## The mean nearest-neighbour distance and density of crystals that contain boron

For 15 crystals that contain boron, the mean nearest-neighbour distance and density come from calculations with PBE in GPAW 26.7.0. The table collects them. The mean atomic mass column is not computed. It is fixed by the chemical formula.

| crystal | mean nearest-neighbour distance (Å) | mean atomic mass (u) | density (g/cm³) |
|---|---|---|---|
| TaWB4 (P-6m2) | 1.95 | 68.0 | 11.857 |
| Zr2Co21B6 (Fm-3m) | 2.13 | 51.2 | 8.330 |
| Hg3Ge3B2C2 (P-6m2) | 2.25 | 86.5 | 8.048 |
| TaV2B6 (R-3m) | 1.94 | 38.6 | 7.622 |
| BSb (zinc blende) | 2.28 | 66.3 | 6.044 |
| GaCuBTe4 (I-4) | 2.39 | 93.5 | 5.868 |
| ScIn2BN4 (Pm) | 1.86 | 42.7 | 5.471 |
| GaB5As6 (Cm) | 2.11 | 47.8 | 5.148 |
| NbBO4 (I4_1/amd) | 1.57 | 28.0 | 5.142 |
| AlIn2B5N8 (P3m1) | 1.65 | 26.4 | 5.038 |
| CrFeB8 (P2/m) | 1.78 | 19.4 | 4.418 |
| Al3Ga2BAs6 (P3m1) | 2.39 | 56.7 | 4.248 |
| Sc2AlBN4 (P4/mmm) | 1.97 | 23.0 | 3.894 |
| Ti3AlB (Pm-3m) | 2.31 | 36.3 | 3.873 |
| AlB3N4 (P-43m) | 1.65 | 14.4 | 3.379 |

Crystals with a larger mean nearest-neighbour distance mostly have a higher mean atomic mass as well. An exception to the trend: Ti3AlB has a larger mean nearest-neighbour distance than TaWB4 (2.31 Å against 1.95 Å), but a lower mean atomic mass (36.3 u against 68.0 u).

CrFeB8 and NbBO4 also break the trend. CrFeB8 has the larger mean nearest-neighbour distance (1.78 Å against 1.57 Å), but its mean atomic mass is lower (19.4 u against 28.0 u). TaWB4 and Sc2AlBN4 have nearly the same mean nearest-neighbour distance, 1.95 Å and 1.97 Å. Their mean atomic masses differ clearly, with 68.0 u against 23.0 u.